### Films with (100) faces that contain nitrogen: band gap and ionisation energy

For 6 films with (100) faces that contain nitrogen, we calculated the band gap and ionisation energy. The calculations used PBE and were carried out in SIESTA. These calculations start from structures relaxed with PBEsol.

```
crystal	crystal structure	film	band gap (eV)	ionisation energy (eV)
La4H3N3(100)	P2/m	18.0 Å	1.3	3.5
Sc2InN3(100)	C2/m	13.6 Å	0.8	3.9
Sc5InN6(100)	C2/m	14.3 Å	0.1	3.0
CsCNO(100)	Pnma	3.9 Å	5.3	5.7
ZnSiN2(100)	Pna2_1	10.5 Å	2.1	5.5
YSc4N5(100)	C2/m	18.6 Å	0.3	3.5
```

At the top of the band gap scale sits CsCNO(100), with 5.3 eV. At the bottom sits Sc5InN6(100), with 0.1 eV. Look down the table, and a pattern appears. A higher ionisation energy generally goes with a larger band gap. The tendency does not hold for Sc2InN3(100) and La4H3N3(100). Of the two, Sc2InN3(100) has the higher ionisation energy, at 3.9 eV compared with 3.5 eV. But its band gap of 0.8 eV is smaller than the 1.3 eV of La4H3N3(100). Crystals that contain scandium number 3 here. They have a mean band gap of 0.4 eV, while the others have one of 2.9 eV.